# Table of band gap and electron affinity for films with (11-20) faces

This table holds calculated band gap and electron affinity for 10 films with (11-20) faces, obtained with HSEsol in the unnamed code. Before these calculations, the crystal structures were relaxed with r2SCAN.

| crystal | crystal structure | film | band gap (eV) | electron affinity (eV) |
|---|---|---|---|---|
| Cs2O(11-20) | R-3m | 10.3 Å | 1.693 | 1.08 |
| Si3Sn(11-20) | P3m1 | 4.0 Å, H-capped | 3.406 | 2.52 |
| Y2GaInN4(11-20) | R-3m | 8.4 Å | 1.674 | 2.60 |
| In4CdSb4S(11-20) | R3m | 9.1 Å | 1.425 | 3.70 |
| NaCrS2(11-20) | R-3m | 7.1 Å | 1.455 | 3.82 |
| In5Sb2AsP2(11-20) | R3m | 8.7 Å | 1.413 | 3.82 |
| HgZnTe2(11-20) | R3m | 11.1 Å | 1.565 | 3.95 |
| Ga4SbAsP2(11-20) | R3m | 10.2 Å | 1.161 | 4.09 |
| AlInBiAs(11-20) | R3m | 20.1 Å | 0.593 | 4.23 |
| Ga2BSbAs2(11-20) | P3m1 | 5.8 Å | 0.577 | 4.81 |

The electron affinity ranged from 1.08 eV for Cs2O(11-20) to 4.81 eV for Ga2BSbAs2(11-20). On the whole, the electron affinity fell as the band gap rose, though not in every case. One exception was HgZnTe2(11-20): its band gap was larger than that of In4CdSb4S(11-20) (1.565 eV against 1.425 eV), yet its electron affinity was larger (3.95 eV against 3.70 eV). Across the table, the 4 crystals that contain arsenic had a mean electron affinity of 4.24 eV, and the others one of 2.95 eV. A close match in band gap between Cs2O(11-20) and Y2GaInN4(11-20), 1.693 eV and 1.674 eV, did not carry over to the electron affinity, which was 1.08 eV and 2.60 eV.